The table below lists the outward shift of the neighbours, defect formation energy, density of states near the Fermi level and maximum shift of a host atom of 10 point defects in crystals that contain tungsten. I calculate all values with PBEsol in Quantum ESPRESSO.

| crystal | crystal structure | defect | mean outward shift of neighbours (Å) | defect formation energy (eV) | DOS within 0.4 eV of the Fermi level (states/eV per atom) | max. shift of a host atom (Å) |
|---|---|---|---|---|---|---|
| HfWO5 | Pm | O vacancy (site 3 of 5), cell of 27 atoms | 0.3 | 4.6 | 0.17 | 0.915 |
| TaWC2 | Pmm2 | Ta vacancy, cell of 31 atoms | 0.1 | 5.4 | 0.47 | 0.157 |
| Ti2W3CN4 | P3m1 | Ti vacancy (site 1 of 2), cell of 39 atoms | 0.1 | 3.0 | 0.30 | 0.222 |
| Nb3WC4 | Pm-3m | C vacancy (next to 6 Nb), cell of 31 atoms | 0.1 | 0.5 | 0.43 | 0.073 |
| W3Mo2N5 | P-6m2 | W vacancy (site 2 of 2), cell of 39 atoms | 0.0 | -1.4 | 0.46 | 0.150 |
| TaWMo2Si8 | Pmmm | Si vacancy (next to 4 Mo, 5 Si and 1 Ta), cell of 23 atoms | 0.0 | 3.2 | 0.35 | 0.126 |
| WMoSi4 | C2/m | Mo-on-W antisite, cell of 36 atoms | 0.0 | -0.5 | 0.12 | 0.005 |
| WMo7N8 | Cm | Mo vacancy (site 5 of 5), cell of 31 atoms | 0.0 | 1.2 | 0.42 | 0.125 |
| W2Ge3 | I4/mmm | W vacancy, cell of 24 atoms | 0.0 | 1.4 | 0.55 | 0.119 |
| WB2 | P6_3/mmc | B vacancy (site 2 of 3), cell of 47 atoms | -0.1 | -0.4 | 0.28 | 0.061 |

On the whole, the outward shift of the neighbours rises with the maximum shift of a host atom: where the maximum shift of a host atom is larger, the outward shift of the neighbours tends to be larger too. Compare the W vacancy in W3Mo2N5 with the C vacancy in Nb3WC4. The maximum shift of a host atom is 0.150 Å for the W vacancy in W3Mo2N5 and 0.073 Å for the C vacancy in Nb3WC4. The outward shift of the neighbours is 0.0 Å and 0.1 Å. So the W vacancy in W3Mo2N5 has the larger maximum shift of a host atom and yet the smaller outward shift of the neighbours. The defects are neutral, and their energies refer to atoms exchanged with the pure elements.